For this exercise I calculated the band gaps of 20 crystals of three elements with PBEsol, running GPAW, and collected the results in the table below. For the structures themselves I relied on a prior relaxation with r2SCAN. I did not calculate the mean atomic mass. It comes directly from the chemical formula.

```
crystal    structure  mean atomic mass (u)  band gap (eV)
MnCo2Ge      Heusler                    61           0.00
Hf2SeS          Imm2                   117           0.00
Au12Sn3Sb       Fmm2                   178           0.00
Cu5Au5Sn2         P2                   128           0.00
GeSnS4          Cmmm                    53           0.00
WMo2N3          C2/m                    70           0.00
GaAgTe2        P-4m2                   108           0.00
TaSiC2          P3m1                    58           0.00
TlBiTe2         R-3m                   167           0.33
InAlSb2        P-4m2                    96           0.42
Si3SnC2         P321                    38           0.88
Al5Ga3As8         Cm                    59           1.03
B4AsP3            Cm                    26           1.03
Al2AsP          P3m1                    40           1.25
ScInN2          P3m1                    47           1.38
TaNbO5            Pm                    51           1.68
WTeO6            R-3                    51           1.74
HfTiO4          C2/m                    48           3.23
MgTiO3           R3c                    24           3.37
Si5GeN8           Pm                    23           4.04
```

Crystals with a larger band gap mostly have a lower mean atomic mass. There are exceptions, such as InAlSb2 and GeSnS4: InAlSb2 has the larger band gap (0.42 eV against 0.00 eV), yet its mean atomic mass is higher (96 u against 53 u). TlBiTe2 and MnCo2Ge likewise go against the trend. I get 0.33 eV and 0.00 eV for the band gap of TlBiTe2 and MnCo2Ge, so TlBiTe2 has the larger band gap. Its mean atomic mass, however, is higher: 167 u for TlBiTe2 and 61 u for MnCo2Ge. I split the table into the 4 crystals that contain oxygen and the remaining ones. Their mean band gaps are 2.50 eV and 0.65 eV.